## Point defects in crystals that contain cobalt compared by change in volume per atom and distance to the site's neighbours

We start from 9 point defects in crystals that contain cobalt. For each of them the table gives the change in volume per atom and distance to the site's neighbours, calculated at the PET-OMat-S level with UPET 0.3.1.

```
crystal    crystal structure                      defect  change in volume (%)  mean distance to neighbours (Å)
Fe6CoPt               P4/mmm                    4.17% Mn                 0.234                            2.607
AlCo2Ni               I4/mmm  Pd-doped, cell of 32 atoms                 1.593                            2.585
Co3Ir                  P-6m2                      25% Mn                -2.801                            2.582
Co3IrSi4                  R3  Fe-doped, cell of 32 atoms                -1.609                            2.550
FeCo                    R-3m  Zn-doped, cell of 32 atoms                 0.294                            2.541
Fe2CoGe                F-43m  Ni-doped, cell of 32 atoms                -0.304                            2.474
ZrVCoSi2               I-4m2                      10% Ge                 0.707                            2.423
CoNiO2                  R-3m  Fe-doped, cell of 28 atoms                 0.854                            2.170
Li2TiCoO4               C2/m                    8.33% Ni                 0.174                            2.124
```

We looked for a link between the distance to the site's neighbours and the change in volume per atom in this table and found none that is clear.